# Electron affinity, surface energy relative to the bulk and H2 and band gap in films with (110) faces, computed values

Calculated values only: electron affinity, surface energy relative to the bulk and H2 and band gap of 6 films with (110) faces, obtained with GPAW at the PBEsol level.

| crystal | crystal structure | film | electron affinity (eV) | surface energy against bulk and H2 (J/m²) | band gap (eV) |
|---|---|---|---|---|---|
| Sn(110) | diamond | 4.6 Å, H-capped | 3.5 | 0.5 | 1.353 |
| Ge(110) | Ia-3 | 7.4 Å, H-capped | 3.9 | 0.4 | 0.585 |
| SiGe(110) | zinc blende | 5.9 Å, H-capped | 3.2 | 0.3 | 1.440 |
| C(110) | diamond | 5.0 Å, H-capped | 1.1 | -0.8 | 2.343 |
| Si(110) | C2/m | 13.9 Å, H-capped | 3.7 | 0.1 | 0.982 |
| SiC(110) | zinc blende | 6.2 Å, H-capped | 2.8 | 0.0 | 2.334 |

Between C(110) (-0.8 J/m²) and Sn(110) (0.5 J/m²) lies the whole spread of surface energy relative to the bulk and H2 in this table. A larger band gap tends to come with a lower surface energy relative to the bulk and H2 in this set. Sn(110) and Ge(110) go against this: Sn(110) has the larger band gap (1.353 eV against 0.585 eV), yet its surface energy relative to the bulk and H2 is higher, 0.5 J/m² against 0.4 J/m². Compare C(110) and SiC(110). Their band gaps almost match (2.343 eV, 2.334 eV), while their surface energies relative to the bulk and H2 differ clearly (-0.8 J/m², 0.0 J/m²).